Below are 9 crystals that contain cadmium. Their longitudinal speed of sound and maximum zone-centre phonon frequency without LO shift were calculated with MACE-MPA-0. The program was MACE.

```
crystal            structure  longitudinal speed of sound (km/s)  max. phonon at Γ, no LO shift (cm⁻¹)
CdGeO3                  R-3c                                 6.3                                 674.0
MgZn4CdO6               P3m1                                 5.5                                 556.9
CdNiO2                 Fd-3m                                 6.2                                 497.5
Mg2ZnCdSe4              R-3m                                 4.3                                 280.9
AlCdNi6C2             P4/mmm                                 5.8                                 562.9
Cd2AsI                  R-3m                                 2.7                                 112.6
Mg2Zn3CdO6                Cm                                 5.7                                 568.2
Cd3As2                  Ia-3                                 3.2                                 184.8
CsCdCl3     cubic perovskite                                 3.4                                 198.3
```

The highest longitudinal speed of sound in the table belongs to CdGeO3, at 6.3 km/s. The lowest belongs to Cd2AsI, at 2.7 km/s. As a rule, a higher longitudinal speed of sound goes with a higher maximum zone-centre phonon frequency without LO shift in this table. Compare CdNiO2 with Mg2Zn3CdO6. CdNiO2 has a longitudinal speed of sound of 6.2 km/s, Mg2Zn3CdO6 one of 5.7 km/s. Still, CdNiO2 has a lower maximum zone-centre phonon frequency without LO shift, with 497.5 cm⁻¹ against 568.2 cm⁻¹. The mean longitudinal speed of sound is 5.9 km/s for the 4 crystals that contain oxygen. It is 3.9 km/s for the others.